## Minimum direct gap and c-axis lattice thermal conductivity at 300 K of crystals of space group P3m1 from calculation

We calculated the minimum direct gap and c-axis lattice thermal conductivity at 300 K of 14 crystals of space group P3m1 with PBEsol, using the unnamed code, and collect the results in the table below. Whether all of these crystals can actually be made is not something these calculations can show, and some are known only on paper.

| crystal | minimum direct gap (eV) | c-axis lattice thermal conductivity at 300 K (W/(m K)) |
|---|---|---|
| ZnCd3Se4 | 0.564 | 4.48 |
| Zn3Se2S | 1.347 | 11.00 |
| ZnCd3Te2Se2 | 0.228 | 4.33 |
| MgZn3S4 | 2.217 | 13.19 |
| ZnCd5Te6 | 0.632 | 3.89 |
| Al3GaIn2As6 | 0.267 | 7.91 |
| AlIn2P3 | 1.166 | 25.16 |
| Al5GaP6 | 2.113 | 29.15 |
| Zn3CdSeS3 | 1.316 | 8.49 |
| MgCd2Te3 | 1.046 | 4.20 |
| MgZn3SeS3 | 1.608 | 9.20 |
| Cd3HgS4 | 0.514 | 2.37 |
| Zn5CdSe2S4 | 1.338 | 7.06 |
| MgCd3Te2Se2 | 0.483 | 3.51 |

For the majority of entries, a crystal whose minimum direct gap is larger than that of another also has a higher c-axis lattice thermal conductivity at 300 K. For ZnCd5Te6 and Al3GaIn2As6 the trend is reversed: ZnCd5Te6 has the larger minimum direct gap of the two (0.632 eV against 0.267 eV), while its c-axis lattice thermal conductivity at 300 K is lower (3.89 W/(m K) against 7.91 W/(m K)). For the 8 crystals that contain cadmium, we obtain a mean minimum direct gap of 0.765 eV, while the rest average 1.453 eV.